For 10 oxygen vacancies, maximum shift of a host atom, gap between filled and empty levels and outward shift of the neighbours were computed. The method was r2SCAN, and the program was VASP. The table shows the results.

```
crystal     crystal structure                                               defect  max. shift of a host atom (Å)  gap between filled and empty levels (eV)  mean outward shift of neighbours (Å)
Li2SiO3                Cmc2_1            O vacancy (2-fold site), cell of 35 atoms                          0.271                                      5.32                                 −0.20
SiGeO4                 C222_1            O vacancy (site 1 of 2), cell of 23 atoms                          0.474                                      5.18                                 −0.28
MgO                 rock salt                          O vacancy, cell of 31 atoms                          0.012                                      3.78                                  0.01
RbHf2GaO6              P4/mmm            O vacancy (4-fold site), cell of 29 atoms                          0.880                                      3.06                                  0.20
SrZrTeO6                 P312                          O vacancy, cell of 26 atoms                          0.356                                      2.62                                  0.07
Zn2Si2GeO8               C2/m            O vacancy (site 4 of 4), cell of 25 atoms                          0.217                                      2.54                                 −0.07
Mg4ZnCdO6                  Cm  O vacancy (next to 1 Cd and 3 Mg), cell of 35 atoms                          0.494                                      2.21                                 −0.05
MgZnO2                   P3m1            O vacancy (site 6 of 6), cell of 35 atoms                          0.190                                      1.85                                 −0.13
SrSiO3       cubic perovskite                          O vacancy, cell of 39 atoms                          0.041                                      1.60                                  0.04
YTaSi2O8                  I-4            O vacancy (site 1 of 2), cell of 23 atoms                          0.132                                      1.54                                 −0.13
```

The O vacancy in RbHf2GaO6 has the largest outward shift of the neighbours in the table, 0.20 Å. The smallest outward shift of the neighbours belongs to the O vacancy in SiGeO4, with −0.28 Å. No clear link between the gap between filled and empty levels and the outward shift of the neighbours appears here. The crystals that contain silicon number 5. Their outward shift of the neighbours is −0.13 Å on average, against 0.02 Å for the others.